The following table covers 9 crystals of space group R-3 and gives their band gap and mean nearest-neighbour distance as calculated with PBEsol in VASP.

| crystal | band gap (eV) | mean nearest-neighbour distance (Å) |
|---|---|---|
| RbSn2N3O12 | 2.6 | 1.5345 |
| TiSn3O8 | 2.0 | 2.0155 |
| Li3SbSe3 | 1.6 | 2.5915 |
| ZrAg2WO6 | 1.3 | 2.0267 |
| Li6InAuS4 | 1.3 | 2.3769 |
| NaSc2FeO6 | 0.8 | 1.9372 |
| Nb3RuO8 | 0.0 | 2.0293 |
| Ni3PtAs8 | 0.0 | 2.3788 |
| MgOsO3 | 0.0 | 1.9807 |

Similar mean nearest-neighbour distances, 2.0155 Å for TiSn3O8 and 2.0293 Å for Nb3RuO8, go with distinct band gaps, 2.0 eV and 0.0 eV. The mean nearest-neighbour distance gives no useful indication of the band gap here.